Crystals of three elements: mean nearest-neighbour distance, density and band gap

Listed below are the mean nearest-neighbour distance, density and band gap of 19 crystals of three elements, as calculated with r2SCAN+rVV10 in the unnamed plane-wave code. The mean atomic mass is not a result of the calculations. It follows directly from the chemical formula.

| crystal | mean nearest-neighbour distance (Å) | density (g/cm³) | mean atomic mass (u) | band gap (eV) |
|---|---|---|---|---|
| NaMgF3 (Cmcm) | 2.04 | 3.224 | 20.9 | 7.94 |
| ZrTiS4 (P4/nbm) | 2.38 | 3.782 | 44.6 | 0.53 |
| AlInS3 (R3c) | 2.42 | 4.085 | 47.6 | 2.26 |
| MgCd5S6 (Cm) | 2.49 | 4.384 | 64.9 | 1.87 |
| LiCd2P2 (I4/mmm) | 2.69 | 4.706 | 58.7 | 0.00 |
| Sc2SnTe4 (R-3m) | 2.95 | 5.550 | 102.7 | 0.47 |
| Sn2CS2 (I4/mmm) | 2.40 | 5.767 | 62.7 | 0.00 |
| ZrTi5N6 (C2/m) | 2.09 | 5.792 | 34.6 | 0.00 |
| YNiC2 (Amm2) | 1.82 | 5.932 | 42.9 | 0.00 |
| TiSnTe4 (P3m1) | 2.86 | 6.149 | 112.8 | 0.00 |
| VSnTe4 (P2/m) | 2.77 | 6.482 | 113.3 | 0.00 |
| HfNb3O8 (Immm) | 2.01 | 6.771 | 48.8 | 0.00 |
| GaInO3 (R-3) | 1.98 | 6.994 | 46.5 | 2.46 |
| SnPb3Se4 (C2/m) | 2.75 | 7.062 | 132.0 | 0.17 |
| AlNi2Cu (P4/mmm) | 2.47 | 7.772 | 52.0 | 0.00 |
| MgGa3Ni4 (R-3m) | 2.44 | 8.011 | 58.5 | 0.00 |
| Nb6CoRh (Pm-3) | 2.61 | 9.053 | 89.9 | 0.00 |
| HfZnN2 (P3m1) | 2.02 | 9.441 | 68.0 | 2.61 |
| NiCu2Bi (Heusler) | 2.68 | 11.019 | 98.7 | 0.00 |

As a tendency, mean nearest-neighbour distance and mean atomic mass rise together. Entries with a larger mean nearest-neighbour distance generally show a higher mean atomic mass. Against this tendency, AlInS3 has a larger mean nearest-neighbour distance than HfZnN2 (2.42 Å against 2.02 Å) but a lower mean atomic mass (47.6 u against 68.0 u). In the comparison of NaMgF3 with GaInO3, the tendency breaks down as well. The mean nearest-neighbour distance is larger for NaMgF3 (2.04 Å) than for GaInO3 (1.98 Å), but the mean atomic mass of NaMgF3, 20.9 u, is lower than the 46.5 u found for GaInO3. At the top end of the mean nearest-neighbour distance range stands Sc2SnTe4 with 2.95 Å. The bottom end is YNiC2 with 1.82 Å. A close match in mean nearest-neighbour distance does not mean a close match in mean atomic mass. NaMgF3 has 2.04 Å and HfZnN2 2.02 Å, yet the mean atomic mass is 20.9 u for the one and 68.0 u for the other.